Using Elk with AM05, the effective electron mass and effective hole mass were calculated for 7 crystals that contain arsenic, and the table below presents them side by side. It should be kept in mind that the geometries come from a prior relaxation with PBEsol. The column for mean atomic mass stands apart from the rest, because it is determined by the formula rather than obtained from the calculations.

```
crystal       structure  electron mass (mₑ)  hole mass (mₑ)  mean atomic mass (u)
Cs2AgAsCl6        Fm-3m               0.336            0.37                 66.13
AlAs        zinc blende               0.314            0.24                 50.95
AlAs           wurtzite               0.301            0.30                 50.95
BAs         zinc blende               0.293            0.23                 42.87
Ag2PbAsI           P3m1               0.123            0.25                124.95
AlInAs2           P-4m2               0.056            0.12                 72.91
GaAs        zinc blende               0.028            0.07                 72.32
```

On the whole, the effective electron mass and the effective hole mass rise together: where the effective electron mass is larger, the effective hole mass is mostly larger too, with some exceptions. A counterexample is provided by AlAs (zinc blende), whose effective electron mass of 0.314 mₑ is larger than the 0.301 mₑ of AlAs (wurtzite), while its effective hole mass (0.24 mₑ) is nevertheless smaller than the 0.30 mₑ of AlAs (wurtzite). Along BAs 0.23 mₑ, AlAs (zinc blende) 0.24 mₑ, GaAs 0.07 mₑ, where only one element changes down its group, the effective hole mass changes direction along the way rather than moving steadily. The two ends of the table in effective hole mass are Cs2AgAsCl6, with 0.37 mₑ, and GaAs, with 0.07 mₑ, the former having the largest effective hole mass and the latter the smallest effective hole mass.